**Crystals of space group R-3m compared by elastic constant C33, maximum zone-centre phonon frequency without LO shift and elastic constant C44**

For 7 crystals of space group R-3m, the elastic constant C33, maximum zone-centre phonon frequency without LO shift and elastic constant C44 were calculated in LAMMPS at the EAM level and are listed below.

```
crystal,C33 (GPa),"max. phonon at Γ, no LO shift (cm⁻¹)",C44 (GPa)
Al7Ag,123.7,300,25.28
Co2Ni2Pd,301.8,299,58.08
Ni3Pd,263.8,294,51.30
Fe2Co3Ni3,308.0,281,39.63
Fe4Pd3,248.0,251,43.82
AgW3,435.6,228,99.81
Ta2W4Mo,426.0,218,114.73
```

Elastic constant C33 ranges from 123.7 GPa for Al7Ag up to 435.6 GPa for AgW3. As a general tendency, a higher elastic constant C44 goes with a higher elastic constant C33 in this table. Compare Ni3Pd with Fe2Co3Ni3. The elastic constant C44 of Ni3Pd is higher (51.30 GPa against 39.63 GPa), yet its elastic constant C33 (263.8 GPa) is lower than that of Fe2Co3Ni3 (308.0 GPa).